Crystals that contain lanthanum: band gap and elastic constant C13

The following table collects band gap and elastic constant C13 for 8 crystals that contain lanthanum. These are calculated values, obtained with r2SCAN using the unnamed code.

```
crystal    structure  band gap (eV)  C13 (GPa)
La2MnZnO6        R-3           2.38        114
LaSc2AlO6         R3           4.78        104
La2O3          P-3m1           4.23         85
LaSi2Ge2       P-3m1           0.00         48
La4CdS6O      P6_3mc           2.75         46
LaRuC         P4/nmm           0.00         38
La2Sb         I4/mmm           0.00         34
LaScPb        I4/mmm           0.00         32
```

The elastic constant C13 ranges from 32 GPa for LaScPb to 114 GPa for La2MnZnO6. Crystals with a larger band gap tend to have a higher elastic constant C13 as well. The tendency is not without exceptions. Compare La2O3 with La2MnZnO6: the band gap of La2O3, 4.23 eV, is larger than the 2.38 eV of La2MnZnO6, and yet the elastic constant C13 of La2O3, 85 GPa, is lower than that of La2MnZnO6, 114 GPa. If we take the 4 crystals that contain oxygen, their mean elastic constant C13 is 87 GPa. For the remaining crystals it is 38 GPa.